**Calculated defect formation energy, outward shift of the neighbours and maximum shift of a host atom of point defects in crystals that contain indium**

Calculations with PBEsol, performed in Quantum ESPRESSO, provide the defect formation energy, outward shift of the neighbours and maximum shift of a host atom of the 12 point defects in crystals that contain indium gathered in the following table.

```
crystal      crystal structure                                             defect  defect formation energy (eV)  mean outward shift of neighbours (Å)  max. shift of a host atom (Å)
YScInN3                   Imm2                       In vacancy, cell of 29 atoms                         4.911                                  0.14                           0.15
RbIn6Au4                 P-6m2  Au-on-In antisite (4-fold site), cell of 33 atoms                         0.417                                  0.05                           0.11
GaIn3P4                  P-43m                       Ga vacancy, cell of 31 atoms                         4.448                                 -0.21                           0.21
Al3In3Sb4P2               P3m1  Al-on-In antisite (site 1 of 3), cell of 36 atoms                        -0.216                                 -0.14                           0.16
AlGaIn2O6                P-6m2                       In vacancy, cell of 29 atoms                         8.967                                  0.25                           0.27
ScGa2InO6                   R3                Sc-on-In antisite, cell of 40 atoms                        -4.895                                 -0.05                           0.07
InAs                  wurtzite                       In vacancy, cell of 35 atoms                         2.842                                 -0.34                           0.43
InPd2Sb                 P4/mmm                       Sb vacancy, cell of 31 atoms                         0.702                                  0.02                           0.18
Ga3InP4                    R3m   Ga-on-P antisite (site 3 of 4), cell of 32 atoms                         2.196                                  0.07                           0.08
InAlN2                    P3m1                 N-on-Al antisite, cell of 36 atoms                         7.462                                  0.17                           0.33
Al3InAs3P                 Amm2                As-on-In antisite, cell of 32 atoms                         1.732                                 -0.01                           0.01
ScInN2                I4_1/amd                        N vacancy, cell of 31 atoms                         2.293                                 -0.01                           0.21
```

Among these crystals, the In vacancy in AlGaIn2O6 has the highest defect formation energy, at 8.967 eV, while the Sc-on-In antisite in ScGa2InO6 has the lowest, at -4.895 eV. Crystals with a larger maximum shift of a host atom tend to have a higher defect formation energy as well. An example of an exception is provided by the Al-on-In antisite in Al3In3Sb4P2 and the Ga-on-P antisite in Ga3InP4. The maximum shift of a host atom is larger for the Al-on-In antisite in Al3In3Sb4P2 (0.16 Å) than for the Ga-on-P antisite in Ga3InP4 (0.08 Å), but the defect formation energy is lower for the Al-on-In antisite in Al3In3Sb4P2, at -0.216 eV against 2.196 eV. These energies describe neutral defects and are referred to the pure elements as the source and sink of atoms.